# Summary of minimum optical phonon frequency and elastic constant C12 for crystals that contain mercury

The following table gives minimum optical phonon frequency and elastic constant C12 for 8 crystals that contain mercury. These are calculated values, obtained with LAMMPS at the Stillinger-Weber level. The mean atomic mass column comes from the formula alone and involves no calculation.

```
crystal,structure,mean atomic mass (u),min. optical phonon at Γ (cm⁻¹),C12 (GPa)
Zn4Hg2Te3Se3,P3m1,107,25,46.4
Cd7HgTe2S6,P3m1,90,26,37.0
Cd2Hg3Te2Se3,R3m,132,27,34.4
Zn5HgTeSe5,P3m1,87,30,57.4
CdHg4Te5,I-4m2,155,31,27.5
HgTe,wurtzite,164,38,33.6
Zn2Cd3HgS6,P3m1,72,38,50.2
Zn3HgTe4,P6_3mc,113,46,40.5
```

The data suggest that the elastic constant C12 is generally lower for crystals with a higher mean atomic mass. Compare Zn4Hg2Te3Se3 with Cd7HgTe2S6: mean atomic mass 107 u against 90 u, elastic constant C12 46.4 GPa against 37.0 GPa. Here the higher mean atomic mass comes with a higher elastic constant C12, contrary to the tendency.

For the 4 entries that contain zinc, the mean elastic constant C12 is 48.6 GPa. The remaining entries have a mean of 33.1 GPa. For elastic constant C12, the extremes are Zn5HgTeSe5 at 57.4 GPa and CdHg4Te5 at 27.5 GPa, the former being the highest and the latter the lowest in the table.